GPAW calculations at the LDA level provide the maximum atomic spin moment and maximum gap near the Fermi level listed here for 12 point defects in crystals that contain nitrogen. All calculations start from structures relaxed with r2SCAN.

| crystal | crystal structure | defect | max. spin moment of an atom (μB) | max. gap near the Fermi level (eV) |
|---|---|---|---|---|
| Si2GeN4 | Imma | C-doped, cell of 28 atoms | 0.18 | 0.9 |
| SiGe2Sn3N8 | Pm | 16.7% V | 0.77 | 1.2 |
| Si3Ge3N8 | R3 | Sb-doped, cell of 28 atoms | 0.16 | 1.4 |
| SiGe5N8 | I-4 | Ge vacancy (site 1 of 2), cell of 27 atoms | 0.27 | 1.6 |
| Si3Ge2SnN8 | C2 | Ge vacancy, cell of 27 atoms | 0.28 | 1.6 |
| GaN | wurtzite | Na-doped, cell of 36 atoms | 0.14 | 1.7 |
| LiGe2N3 | Cmc2_1 | C-doped, cell of 36 atoms | 0.24 | 1.8 |
| Ge2SiN4 | I-42d | Ge vacancy, cell of 27 atoms | 0.25 | 1.9 |
| Si5GeN8 | I-4 | Bi-doped, cell of 56 atoms | 0.13 | 2.0 |
| AlBN2 | P-4m2 | Pb-doped, cell of 32 atoms | 0.13 | 2.3 |
| Mg2SiGeN4 | I-4 | Si vacancy, cell of 39 atoms | 0.28 | 2.4 |
| Si2N2O | Cmc2_1 | Sb-doped, cell of 30 atoms | 0.20 | 2.5 |

There is no clear link between maximum gap near the Fermi level and maximum atomic spin moment among these crystals.